### The Debye temperature and maximum zone-centre phonon frequency without LO shift of crystals that contain hafnium

We calculated the Debye temperature and maximum zone-centre phonon frequency without LO shift of 9 crystals that contain hafnium with PET-OMat-S, using UPET 0.3.1, and collect the results here. The mean atomic mass is not a result of the calculations. It follows directly from the formula.

| crystal | elastic Debye temperature (K) | mean atomic mass (u) | max. phonon at Γ, no LO shift (cm⁻¹) |
|---|---|---|---|
| HfTi2Ni2Si3 (Pm) | 368 | 59 | 468.88 |
| Hf3VO8 (Cmmm) | 514 | 60 | 725.20 |
| ZrHf2Ti2N5 (R3m) | 587 | 61 | 542.34 |
| Zr4Hf3N7 (C2/m) | 528 | 71 | 506.67 |
| HfMoN2 (P312) | 541 | 76 | 572.54 |
| MgHfAs2 (I-42d) | 184 | 88 | 240.59 |
| ZrHf3Si3Ge (Pm) | 381 | 98 | 382.45 |
| Hf8Al4CN3 (P-3m1) | 396 | 99 | 621.92 |
| HfCu (CsCl type) | 205 | 121 | 140.15 |

Of all the crystals listed, ZrHf2Ti2N5 has the highest Debye temperature (587 K) and MgHfAs2 the lowest (184 K). On the whole, a higher maximum zone-centre phonon frequency without LO shift goes with a higher Debye temperature, but not in every case.

One exception is Hf3VO8, with a maximum zone-centre phonon frequency without LO shift of 725.20 cm⁻¹ and a Debye temperature of 514 K, compared with ZrHf2Ti2N5, with a maximum zone-centre phonon frequency without LO shift of 542.34 cm⁻¹ and a Debye temperature of 587 K. Its maximum zone-centre phonon frequency without LO shift is higher, but its Debye temperature is lower. If we split the table, the 4 crystals that contain nitrogen come to a mean Debye temperature of 513 K, compared with 330 K for the remaining ones.